For 17 crystals that contain magnesium, the table gives the density and mean nearest-neighbour distance as calculated in Quantum ESPRESSO at the PBEsol level.

```
crystal	structure	density (g/cm³)	mean nearest-neighbour distance (Å)
LiMg	WC type	1.24	3.0917
Mg6AsP3	R-3m	2.38	2.5930
Mg2VBO6	R3	3.60	1.6468
Mg3Te2Se	P3m1	3.65	2.6758
MgZn5S6	P3m1	3.82	2.3274
MgZnSe2	P3m1	4.25	2.4719
MgZnO2	Pmc2_1	4.27	1.9663
Mg3TeO6	R-3	4.42	1.9670
MgSnO2	P2_1/m	4.58	2.0357
MgZnGeO4	Imma	5.25	1.8720
Mg2OsH6	Fm-3m	5.62	1.8352
Mg3Cu5	Amm2	5.76	2.5623
MgZn3Se4	Pm-3m	5.94	2.6560
MgCo3O4	C2/m	6.01	2.0357
MgSn3	Cmmm	6.31	3.2302
MgZnCdO3	P-3m1	6.49	2.1656
MgHfIn2O6	P-3m1	6.99	2.0844
```

Knowing the mean nearest-neighbour distance of a crystal in this table tells little about its density. The mean nearest-neighbour distance ranges from 1.6468 Å for Mg2VBO6 to 3.2302 Å for MgSn3. With a mean nearest-neighbour distance of 2.5930 Å for Mg6AsP3 and 2.5623 Å for Mg3Cu5, the two are close, yet their densities differ: 2.38 g/cm³ against 5.76 g/cm³.